Calculated minimum direct gaps of crystals that contain oxygen

For 13 crystals that contain oxygen, the minimum direct gaps were obtained from AM05 calculations in SIESTA 5.4.2 and are collected in the following table. The crystal structures had been relaxed beforehand with HSE06. The mean atomic mass was obtained from the formula and not from the calculations.

| crystal | minimum direct gap (eV) | mean atomic mass (u) |
|---|---|---|
| HfTi3O8 (Immm) | 2.158 | 37.51 |
| Ba2BiSbO6 (R-3) | 2.707 | 70.14 |
| GaCuO2 (R-3m) | 1.625 | 41.32 |
| LaZnPO (P4/nmm) | 0.712 | 62.82 |
| La2MgSiO6 (R-3) | 4.174 | 42.62 |
| YVO4 (I4_1/a) | 2.905 | 33.97 |
| SnO2 (Pa-3) | 0.854 | 50.24 |
| Na2CO3 (P6_3/mcm) | 4.727 | 17.66 |
| Ag2MoO4 (spinel) | 1.976 | 53.67 |
| ScVO4 (I4_1/amd) | 2.642 | 26.65 |
| K2CO3 (P6_3/mcm) | 4.258 | 23.03 |
| Li2CO3 (P6_3/mcm) | 4.192 | 12.31 |
| AlAgO2 (P6_3/mmc) | 2.517 | 41.71 |

The minimum direct gap ranges from 0.712 eV for LaZnPO to 4.727 eV for Na2CO3. In most cases, the mean atomic mass is lower where the minimum direct gap is larger. A deviation is observed for Ba2BiSbO6 compared with GaCuO2. Its minimum direct gap is larger (2.707 eV against 1.625 eV), but its mean atomic mass (70.14 u) is higher than that of GaCuO2 (41.32 u). A further exception is found for La2MgSiO6 and HfTi3O8. Although the minimum direct gap of La2MgSiO6 is larger (4.174 eV against 2.158 eV), its mean atomic mass is higher (42.62 u against 37.51 u). For La2MgSiO6 and Li2CO3, the minimum direct gap is practically identical, at 4.174 eV and 4.192 eV, whereas the mean atomic mass differs markedly, at 42.62 u and 12.31 u. Down the group, the minimum direct gap varies without a consistent direction: Li2CO3 4.192 eV, Na2CO3 4.727 eV, K2CO3 4.258 eV. When the crystals are grouped, the 3 that contain carbon show a mean minimum direct gap of 4.392 eV, while the remainder show 2.227 eV.